Each of the 9 point defects in crystals that contain oxygen below appears with its maximum gap near the Fermi level and maximum atomic spin moment, computed with LAK in VASP 6.6.1. The crystal structures were relaxed with PBEsol before these calculations.

| crystal | crystal structure | defect | max. gap near the Fermi level (eV) | max. spin moment of an atom (μB) |
|---|---|---|---|---|
| ScAl3O6 | R3 | Al vacancy (site 2 of 3), cell of 39 atoms | 5.306 | 0.401 |
| AlGaO3 | R32 | N-doped, cell of 40 atoms | 2.781 | 0.574 |
| ZrHfGe2O8 | I-4m2 | Sb-doped, cell of 36 atoms | 2.657 | 0.202 |
| Si3GeO8 | C2 | Si vacancy (site 2 of 2), cell of 23 atoms | 2.654 | 0.872 |
| Ti4PbP6O24 | R-3 | Ti vacancy (site 2 of 2), cell of 34 atoms | 2.484 | 0.582 |
| Y2TeO6 | R-3 | H interstitial, cell of 37 atoms | 2.111 | 0.234 |
| NaRhO2 | R-3m | 25% Mg, −3% biaxial strain in the (0001) plane | 1.237 | 0.841 |
| MnWO4 | P2/c | Nb-doped, cell of 24 atoms | 1.014 | 4.305 |
| CaNi2O4 | I4_1/a | Ca vacancy, cell of 27 atoms | 0.286 | 0.931 |

In general, a larger maximum atomic spin moment goes with a smaller maximum gap near the Fermi level in this table, though not in every case. This does not hold for the Al vacancy in ScAl3O6 and Sb-doped ZrHfGe2O8. The maximum atomic spin moment of the Al vacancy in ScAl3O6 is larger (0.401 μB against 0.202 μB), while its maximum gap near the Fermi level is larger (5.306 eV against 2.657 eV).